**Table of band gap, effective hole mass and mean nearest-neighbour distance for single layers**

This page collects the calculated band gap, effective hole mass and mean nearest-neighbour distance of 6 single layers, obtained with vdW-DF-C09 in SIESTA.

| crystal | band gap (eV) | hole mass (mₑ) | mean nearest-neighbour distance (Å) |
|---|---|---|---|
| InS | 2.0 | 4.359 | 2.5447 |
| In4SeS3 | 1.9 | 4.308 | 2.5640 |
| WMoTe2S2 | 1.1 | 5.259 | 2.5267 |
| In2SbI | 1.0 | 0.185 | 2.9921 |
| CrClO | 0.6 | 0.556 | 2.0789 |
| TiSeS | 0.4 | 0.396 | 2.4500 |

On the whole, the effective hole mass is larger where the band gap is larger. Not all crystals follow this. InS has a larger band gap than WMoTe2S2 (2.0 eV against 1.1 eV) but a smaller effective hole mass (4.359 mₑ against 5.259 mₑ).